# Calculated density of states near the Fermi level and mean nearest-neighbour distance of films with (001) faces

The table covers 18 films with (001) faces. Its columns give the density of states near the Fermi level and mean nearest-neighbour distance. Every value comes from a calculation with PBE in GPAW.

```
crystal	crystal structure	film	DOS within 0.2 eV of the Fermi level (states/eV per atom)	mean nearest-neighbour distance (Å)
AlCu(001)	Pmmn	5.2 Å	0.3	2.562
ScP(001)	–	11 Å, Sc at the surface	0.1	2.617
Li(001)	fcc	12.9 Å	0.5	3.047
W(001)	–	14 Å, W at the surface	0.8	2.705
In(001)	I4/mmm	13.9 Å	0.4	3.338
V2Cl(001)	C222	17.2 Å	1.5	2.396
ZrC(001)	rock salt	7.1 Å	0.2	2.291
WB(001)	Cmcm	9.3 Å	0.6	2.066
Ti2C(001)	Fd-3m	8.6 Å	0.6	2.088
InP(001)	rock salt	11.1 Å	0.5	2.718
HfN(001)	rock salt	11.3 Å	0.3	2.231
VPt2(001)	Immm	4.2 Å	1.9	2.738
NbC(001)	rock salt	13.4 Å	0.3	2.181
S(001)	Cmmm	10.3 Å	0.5	2.348
Pt(001)	fcc	13.9 Å	2.0	2.784
Rh(001)	–	12 Å, Rh at the surface	1.5	2.674
Ni2AgAu2(001)	–	7 Å, Ni at the surface	1.3	2.560
CuAuSn(001)	–	13 Å, Sn at the surface	0.3	2.756
```

In mean nearest-neighbour distance, In(001) leads the table with 3.338 Å. WB(001) comes last with 2.066 Å. Sorting by the density of states near the Fermi level does not sort the mean nearest-neighbour distance in any clear way.